Below, density and lattice parameter a for 11 crystals of the ReO3 type. All of it was calculated in VASP 6.6.1 at the PBE level.

| crystal | density (g/cm³) | a (Å) |
|---|---|---|
| BiTe3 | 4.449 | 6.045 |
| Er3H | 6.907 | 4.944 |
| TiBr3 | 3.537 | 5.130 |
| B3As | 2.449 | 4.175 |
| HfAs3 | 4.871 | 5.161 |
| SiO3 | 3.014 | 3.474 |
| MoP3 | 3.026 | 4.697 |
| Sc3Ir | 4.076 | 5.108 |
| Al3W | 3.603 | 4.960 |
| InSb3 | 4.164 | 5.763 |
| LiS3 | 1.998 | 4.409 |

As the lattice parameter a goes up, the density mostly goes up with it. TiBr3 breaks this: its lattice parameter a is larger than that of Er3H, 5.130 Å against 4.944 Å, yet its density is lower, 3.537 g/cm³ against 6.907 g/cm³.

Compare LiS3 with SiO3 as well. The lattice parameter a is larger for LiS3, 4.409 Å against 3.474 Å, yet the density of LiS3 is lower: 1.998 g/cm³ against 3.014 g/cm³ for SiO3. The largest lattice parameter a belongs to BiTe3, at 6.045 Å, and the smallest lattice parameter a to SiO3, at 3.474 Å.

PBE tends to give slightly larger volumes than measured, so the densities here are likely slightly too low.